The table below lists the maximum gap near the Fermi level and distance to the site's neighbours of 7 indium-doped crystals, all calculated with PBE+D3(BJ) in GPAW 26.7.0.

| crystal | crystal structure | defect | max. gap near the Fermi level (eV) | mean distance to neighbours (Å) |
|---|---|---|---|---|
| GaS | R-3m | In-doped, cell of 28 atoms | 1.361 | 2.5318 |
| WMoS4 | R3m | In-doped, cell of 24 atoms | 0.560 | 2.5375 |
| W2Mo2Se3S5 | Cm | In-doped, cell of 24 atoms | 0.403 | 2.5711 |
| PtSnS4 | P2/m | In-doped, cell of 24 atoms | 0.427 | 2.6051 |
| GaSe | P-6m2 | In-doped, cell of 32 atoms | 0.715 | 2.6083 |
| ZrSnSe2S2 | P3m1 | In-doped, cell of 24 atoms | 0.356 | 2.6794 |
| WMoTeSe3 | P3m1 | In-doped, cell of 24 atoms | 0.354 | 2.6826 |

- As a rule, a larger distance to the site's neighbours tends to come with a smaller maximum gap near the Fermi level in this table, though not in every case.
- Compare In-doped GaSe and In-doped W2Mo2Se3S5. In-doped GaSe has the larger distance to the site's neighbours, 2.6083 Å against 2.5711 Å. But its maximum gap near the Fermi level, 0.715 eV, is larger than the 0.403 eV of In-doped W2Mo2Se3S5.
- If we sort by maximum gap near the Fermi level, In-doped GaS comes out on top with 1.361 eV and In-doped WMoTeSe3 ends up last with 0.354 eV.